## Calculated maximum atomic spin moments of crystals that contain aluminium

I calculated the maximum atomic spin moments of 9 crystals that contain aluminium with r2SCAN, using VASP 6.6.1, and collect the results in the table below. The structures used here had been relaxed with PBEsol in advance. The mean atomic mass follows from the formula and does not depend on the calculations.

\begin{tabular}{lrr}
\hline
crystal & mean atomic mass (u) & max. spin moment of an atom (μB) \\
\hline
AlFe3AuB7 (Pm) & 38.93 & 0.55 \\
ScTiAlBiO6 (R3) & 42.48 & 0.33 \\
MnAlNi2 (P4/mmm) & 49.83 & 3.61 \\
LaMn4Al8 (I4/mmm) & 44.19 & 2.86 \\
Al2Co3Ru3 (P-6m2) & 66.75 & 1.68 \\
AlCo (Cm) & 42.96 & 1.32 \\
AlCo2Cu2 (Imm2) & 54.39 & 1.82 \\
Al4FeHgSe8 (F-43m) & 71.15 & 3.42 \\
Eu2Al3Ga (R-3m) & 75.76 & 6.50 \\
\hline
\end{tabular}

As a rule, though not without exception, a crystal with a larger maximum atomic spin moment also has a higher mean atomic mass here. I find a departure from this tendency in MnAlNi2 and Al2Co3Ru3. The maximum atomic spin moment is 3.61 μB for MnAlNi2 and 1.68 μB for Al2Co3Ru3, so it is larger for MnAlNi2, yet the mean atomic mass of MnAlNi2, 49.83 u, is lower than the 66.75 u of Al2Co3Ru3. At 6.50 μB, the maximum atomic spin moment of Eu2Al3Ga is the largest in the table. The smallest maximum atomic spin moment, 0.33 μB, belongs to ScTiAlBiO6.